**Minimum direct gap and volume per atom of crystals that contain silicon**

We calculated the minimum direct gap and volume per atom of 19 crystals that contain silicon with PBE+D3, using GPAW, and collected the results in the table.

```
crystal     structure  minimum direct gap (eV)  volume per atom (Å³)
SiC            P6_3mc                      3.1                 10.45
SiC       zinc blende                      4.5                 10.46
ZnSiN2            R3m                      0.7                 10.62
MgSiN2            R3m                      1.6                 10.92
GeSiC2          P-4m2                      1.9                 11.30
Si4SnC5           I-4                      2.1                 11.40
SiP2O7         P6_3/m                      5.7                 11.90
SiSnC2          P-4m2                      2.0                 13.04
SiAs2O7        P6_3/m                      3.0                 13.27
SiPbC2          P-4m2                      1.1                 13.90
SiO2           P6_222                      5.7                 14.09
SiO2             C2/c                      5.7                 14.34
K2SiF6          Fm-3m                      7.4                 14.97
SiS2        CdI2 type                      1.9                 18.35
Mg2Si    antifluorite                      2.1                 20.67
ZnSiAs2         I-42d                      1.1                 21.63
SiS2            I-42d                      3.2                 22.05
SiS2             Ibam                      3.0                 24.97
SiSe2            Ibam                      1.9                 28.48
```

Among these crystals, ZnSiN2 has the smallest minimum direct gap (0.7 eV) and K2SiF6 the largest (7.4 eV). Compare the volume per atom and minimum direct gap columns: no clear pattern links them. SiC (zinc blende) and ZnSiN2 have nearly the same volume per atom (10.46 Å³ and 10.62 Å³), but their minimum direct gap differs clearly: 4.5 eV against 0.7 eV.